Calculated with HSE06 in the unnamed code, the change in volume per atom and density of states near the Fermi level of 14 point defects in crystals that contain gold are collected in the table below.

\begin{tabular}{lrrrr}
\hline
crystal & crystal structure & defect & change in volume (\%) & DOS within 0.4 eV of the Fermi level (states/eV per atom) \\
\hline
Au & fcc & Nb-doped, cell of 27 atoms & 0.1 & 0.38 \\
Sr2AlGa3Au4 & C222 & In-doped, cell of 30 atoms & 1.5 & 0.35 \\
SrGa2Au2 & Cmme & Al-doped, cell of 30 atoms & -0.4 & 0.35 \\
Cu2AuPd6Sn3 & Pmmm & 25\% Ga & 1.3 & 0.33 \\
In3Au4Sn3 & P3m1 & Cu-doped, cell of 30 atoms & -1.1 & 0.32 \\
NbAu2 & P6/mmm & Ti-doped, cell of 27 atoms & -0.2 & 0.27 \\
CaAu2Ge2 & I4/mmm & As-doped, cell of 25 atoms & 0.3 & 0.25 \\
CaAl8Au4Si & P4mm & Pt-doped, cell of 28 atoms & -0.6 & 0.25 \\
Au5Sn & R32 & Ca-doped, cell of 24 atoms & 0.9 & 0.24 \\
AgAu3 & I4/mmm & In-doped, cell of 32 atoms & 0.6 & 0.24 \\
Ag3Au & I4/mmm & Cu-doped, cell of 32 atoms & -0.8 & 0.23 \\
CuAu & P4/mmm & 6.25\% Ag & 0.1 & 0.22 \\
Zn5Au & P-62m & 20\% Al & 2.3 & 0.14 \\
Ba3Zn2Au2P4 & P-3m1 & Ag-doped, cell of 44 atoms & 0.2 & 0.06 \\
\hline
\end{tabular}

There is no clear link between density of states near the Fermi level and change in volume per atom among these crystals. Of all entries, Zn5Au with 20% Al has the largest change in volume per atom, at 2.3 %, and Cu-doped In3Au4Sn3 the smallest, at -1.1 %.